For 10 crystals that contain germanium, the formation energy, Debye temperature and band gap given here were calculated with r2SCAN+rVV10, using the unnamed code.

| crystal | formation energy (eV/atom) | elastic Debye temperature (K) | band gap (eV) |
|---|---|---|---|
| Sr2HfGeO6 (Fm-3m) | -3.1572 | 581.26 | 5.38 |
| Ba2ZrGeO6 (Amm2) | -3.0607 | 494.94 | 2.94 |
| MgGeO3 (R-3) | -2.4089 | 729.29 | 4.89 |
| ZrGePb2O6 (Amm2) | -2.1887 | 339.29 | 3.03 |
| MgZnGe2O6 (R3) | -2.1192 | 625.59 | 3.83 |
| GeSn2Se2S (P3m1) | -0.3613 | 227.93 | 0.29 |
| Ge2SeS (R-3m) | -0.1947 | 380.57 | 0.00 |
| SiGe (Imm2) | 0.0081 | 475.37 | 0.70 |
| Ge7SnTe4 (Cm) | 0.0192 | 207.72 | 0.00 |
| SiGe (wurtzite) | 0.0274 | 476.73 | 0.61 |

At the upper end of the Debye temperature values stands MgGeO3, with 729.29 K. At the lower end stands Ge7SnTe4, with 207.72 K. Crystals with a higher Debye temperature tend, on the whole, to have a larger band gap as well. The tendency does not hold for SiGe (wurtzite) and ZrGePb2O6. With a Debye temperature of 476.73 K, SiGe (wurtzite) exceeds ZrGePb2O6 (339.29 K) in this respect, but its band gap of 0.61 eV is smaller than that of ZrGePb2O6, which is 3.03 eV.